# Films that contain scandium: minimum direct gap, electron affinity and surface energy

The table lists the minimum direct gap, electron affinity and surface energy of 10 films that contain scandium, calculated with HSE06 in the unnamed code.

| crystal | crystal structure | film | minimum direct gap (eV) | electron affinity (eV) | surface energy (J/m²) |
|---|---|---|---|---|---|
| ScHfTaO6(100) | P4_2nm | 4.8 Å | 5.67 | 3.2 | 1.175 |
| ScZrTaO6(100) | P4_2nm | 4.8 Å | 5.60 | 3.3 | 1.115 |
| ScTaO4(110) | P2/c | 3.7 Å | 5.41 | 2.6 | 1.131 |
| Sc6TeO12(11-20) | R-3 | 9.2 Å | 4.66 | 1.5 | 1.344 |
| ScVO4(001) | I4_1/a | 7.9 Å | 4.14 | 4.9 | 0.524 |
| CuScO2(11-20) | R-3m | 9.6 Å | 3.64 | 1.4 | 1.084 |
| Sr2ScBiO6(11-20) | R-3 | 5.8 Å | 3.09 | 3.3 | 1.010 |
| Sc2TeS2(010) | Immm | 10.1 Å | 2.23 | 3.9 | 0.348 |
| ScInS2(11-20) | P6_3/mmc | 5.5 Å | 1.95 | 2.7 | 0.622 |
| ScInSe2(11-20) | R3m | 7.6 Å | 1.49 | 3.8 | 0.436 |

A larger minimum direct gap tends to accompany a higher surface energy, though not in every case. ScZrTaO6(100) and Sc6TeO12(11-20) are one exception. ScZrTaO6(100) has the larger minimum direct gap of the two, 5.60 eV compared with 4.66 eV, while its surface energy, 1.115 J/m², is lower than that of Sc6TeO12(11-20), 1.344 J/m². The surface energy ranges from 0.348 J/m² for Sc2TeS2(010) to 1.344 J/m² for Sc6TeO12(11-20). Among the crystals, the 7 that contain oxygen average 1.055 J/m² in surface energy, against 0.469 J/m² for the remainder.